# Maximum gap near the Fermi level and outward shift of the neighbours of carbon vacancies in crystals that contain carbon

This table brings together 15 carbon vacancies in crystals that contain carbon and their maximum gap near the Fermi level and outward shift of the neighbours. The numbers come from r2SCAN calculations run in VASP 6.6.1.

| crystal | crystal structure | defect | max. gap near the Fermi level (eV) | mean outward shift of neighbours (Å) |
|---|---|---|---|---|
| Si2C3 | I-4m2 | C vacancy (site 4 of 4), cell of 49 atoms | 1.09 | −0.07 |
| SiC | P6_3mc | C vacancy (site 1 of 3), cell of 47 atoms | 1.05 | 0.05 |
| K2CaC2O6 | R-3m | C vacancy, cell of 32 atoms | 3.23 | −0.03 |
| Si6GeC5 | P31m | C vacancy (site 1 of 2), cell of 35 atoms | 0.49 | −0.06 |
| Na2PdC2 | P-3m1 | C vacancy, cell of 29 atoms | 0.47 | −0.77 |
| CO2 | P4_12_12 | C vacancy, cell of 23 atoms | 6.08 | 0.10 |
| Si7SnC8 | Cm | C vacancy (site 8 of 8), cell of 31 atoms | 0.24 | −0.01 |
| MnCO3 | R-3c | C vacancy, cell of 39 atoms | 1.17 | 0.39 |
| Si5SnC6 | Cm | C vacancy (site 3 of 6), cell of 35 atoms | 0.83 | −0.04 |
| CaCO3 | R-3c | C vacancy, cell of 29 atoms | 3.58 | −0.46 |
| Y3C2I | P-3m1 | C vacancy, cell of 23 atoms | 0.40 | 0.10 |
| SiGe3C4 | Cm | C vacancy (site 4 of 4), cell of 31 atoms | 0.21 | 0.01 |
| GeC | zinc blende | C vacancy, cell of 31 atoms | 0.93 | −0.04 |
| GeSiC2 | P-4m2 | C vacancy (next to 4 Ge), cell of 31 atoms | 1.12 | −0.01 |
| ScAl3C3 | P6_3/mmc | C vacancy (5-fold site), cell of 41 atoms | 0.80 | 0.01 |

We looked for a connection between the outward shift of the neighbours and the maximum gap near the Fermi level in these data, but there is no clear one.